The maximum atomic spin moments of crystals that contain lithium

This table collects calculated values of maximum atomic spin moments for 10 crystals that contain lithium. The calculations used PW91 as implemented in VASP 6.6.1. The calculations start from structures relaxed with another method, PBEsol. The column of mean atomic masses is taken from the formulas rather than computed.

| crystal | structure | mean atomic mass (u) | max. spin moment of an atom (μB) |
|---|---|---|---|
| LiMnPd2 | Heusler | 68.68 | 3.75 |
| Li8VO6 | R-3 | 13.50 | 0.94 |
| NaSr6LiIr2O12 | R32 | 51.46 | 1.06 |
| LiMnBi2 | P4/nmm | 119.96 | 3.22 |
| LiFe6SiGe3 | R3m | 53.45 | 1.56 |
| LiFe6Si3Ge | R3m | 45.35 | 1.55 |
| LiFe6Si2Ge2 | R3m | 49.40 | 1.56 |
| LiFe6Ge4 | R-3m | 57.50 | 1.57 |
| Sr3LiIrO6 | R-3c | 50.73 | 1.06 |
| LiFe6Si4 | R-3m | 41.30 | 1.53 |

Of all crystals in the table, LiMnPd2 has the largest maximum atomic spin moment, at 3.75 μB. The smallest maximum atomic spin moment belongs to Li8VO6, at 0.94 μB. The maximum atomic spin moment and the mean atomic mass mostly rise together in this table.

One exception is LiFe6Si3Ge. Its maximum atomic spin moment of 1.55 μB exceeds the 1.06 μB of NaSr6LiIr2O12, but its mean atomic mass (45.35 u) is lower than that of NaSr6LiIr2O12 (51.46 u). For the 3 crystals that contain oxygen, the mean maximum atomic spin moment is 1.02 μB. It is 2.11 μB for all other crystals.